The unnamed code was used to compute the mean nearest-neighbour distance, effective hole mass and Poisson's ratio of 7 crystals of three elements with HSE06+D3(BJ). The table collects the results.

| crystal | mean nearest-neighbour distance (Å) | hole mass (mₑ) | Poisson's ratio |
|---|---|---|---|
| Ga2Se2S3 (C2/m) | 2.344 | 0.3 | 0.23 |
| Ga4SeS3 (Cm) | 2.333 | 0.4 | 0.24 |
| Ga2SeS4 (C2/m) | 2.276 | 0.7 | 0.21 |
| Si3GeS8 (I-42m) | 2.142 | 0.9 | 0.25 |
| SiGeS4 (I4_1/a) | 2.147 | 0.9 | 0.25 |
| TeH3C4 (P2_1/c) | 1.239 | 1.0 | 0.28 |
| C4S3Br4 (P-1) | 1.708 | 2.8 | 0.30 |

C4S3Br4 has the highest Poisson's ratio in the table, at 0.30. Ga2SeS4 has the lowest, at 0.21. As a rule, the Poisson's ratio goes up with the effective hole mass. It is a tendency, not a law.

Not every crystal fits. Ga2SeS4 has a larger effective hole mass than Ga2Se2S3, 0.7 mₑ against 0.3 mₑ. Yet its Poisson's ratio is lower, 0.21 against 0.23. On average, the Poisson's ratio is 0.23 for the 3 crystals that contain selenium, and 0.27 for the others.